# Computed densities of states near the Fermi level for crystals that contain antimony

For 10 crystals that contain antimony, we calculated the densities of states near the Fermi level with PBE+D3, using GPAW, and the results are collected in the table below. All structures had previously been relaxed with PBE, a different method from the one used for the properties. No calculation is needed for the mean atomic mass, which follows from the formula of each crystal.

| crystal | DOS within 0.2 eV of the Fermi level (states/eV per atom) | mean atomic mass (u) |
|---|---|---|
| Ga3InSb2P2 (Pm) | 0.044 | 79 |
| Ga2SbP (P3m1) | 0.053 | 73 |
| GaInSbAs (R3m) | 0.112 | 95 |
| GaInSbP (R3m) | 0.149 | 84 |
| GaInSbAs3 (P3m1) | 0.172 | 89 |
| InB3Sb2P2 (Pm) | 0.292 | 57 |
| In2SbN (P3m1) | 0.358 | 91 |
| In2SbAs3 (P-6m2) | 0.470 | 96 |
| Ba2AlSb (Amm2) | 0.591 | 106 |
| AuSbTe2 (R3m) | 0.602 | 143 |

As a rule, though not without exceptions, a higher mean atomic mass goes along with a higher density of states near the Fermi level in this set. Compare GaInSbAs with InB3Sb2P2. The mean atomic mass is higher for GaInSbAs (95 u against 57 u), but the density of states near the Fermi level of GaInSbAs is lower (0.112 states/eV per atom against 0.292 states/eV per atom).

Among these crystals, AuSbTe2 has the highest density of states near the Fermi level at 0.602 states/eV per atom, while Ga3InSb2P2 has the lowest at 0.044 states/eV per atom. With an almost equal mean atomic mass, 95 u for GaInSbAs and 96 u for In2SbAs3, the two crystals still differ clearly in their density of states near the Fermi level: 0.112 states/eV per atom against 0.470 states/eV per atom. Of the entries, 5 crystals contain gallium, and their mean density of states near the Fermi level is 0.106 states/eV per atom, whereas the remaining crystals average 0.463 states/eV per atom.